For 13 single layers, I calculated the mean nearest-neighbour distance and net spin moment per atom with PBE in GPAW, and the results are in the table below.

| crystal | mean nearest-neighbour distance (Å) | net moment per atom (μB) |
|---|---|---|
| ZrTaMoTe6 | 2.792 | 0.032 |
| ZrHfV2S8 | 2.418 | 0.167 |
| VSbSe4 | 2.569 | 0.170 |
| VSn2Se6 | 2.605 | 0.109 |
| ZrVSe4 | 2.575 | 0.186 |
| VSbS4 | 2.419 | 0.060 |
| VRhGeSnTe6 | 2.670 | 0.203 |
| ReW2Se3S3 | 2.445 | 0.071 |
| MnTe | 2.562 | 0.732 |
| ReWMo2Te8 | 2.708 | 0.068 |
| VSbTe4 | 2.765 | 0.179 |
| MgCuCl4 | 2.419 | 0.167 |
| CrPCl | 2.370 | 0.667 |

In terms of net spin moment per atom, the range runs from 0.032 μB for ZrTaMoTe6 up to 0.732 μB for MnTe. Between the net spin moment per atom and the mean nearest-neighbour distance there is no clear connection in these results.